The table below lists the minimum direct gap, density and mean nearest-neighbour distance of 6 crystals that contain lead, calculated with vdW-DF-cx in VASP. The mean atomic mass in the table is not a calculated result but follows directly from the chemical formula.

```
crystal    structure  minimum direct gap (eV)  mean atomic mass (u)  density (g/cm³)  mean nearest-neighbour distance (Å)
TaInPb2O6     P4/mmm                     2.32                    81             9.68                               2.1565
HgPbS2         P-4m2                     0.97                   118             6.48                               2.6427
PbS         P6_3/mmc                     1.35                   120             6.27                               2.8620
ZnPbTe2         P3m1                     1.24                   132             6.14                               2.7550
ZnPbSe2         P3m1                     1.34                   108             6.10                               2.5712
ZnPbS2          P3m1                     1.46                    84             5.45                               2.4519
```

Among these crystals, TaInPb2O6 has the largest minimum direct gap, at 2.32 eV, and HgPbS2 the smallest, at 0.97 eV. The table shows a tendency for the mean atomic mass to be lower in crystals whose minimum direct gap is larger.

The trend does not hold for PbS and HgPbS2. Although the minimum direct gap of PbS is larger, at 1.35 eV compared with 0.97 eV, its mean atomic mass is higher: 120 u against 118 u. The series ZnPbS2 1.46 eV, ZnPbSe2 1.34 eV, ZnPbTe2 1.24 eV differs in only one element, taken from successive rows of the same group. The minimum direct gap falls at each step.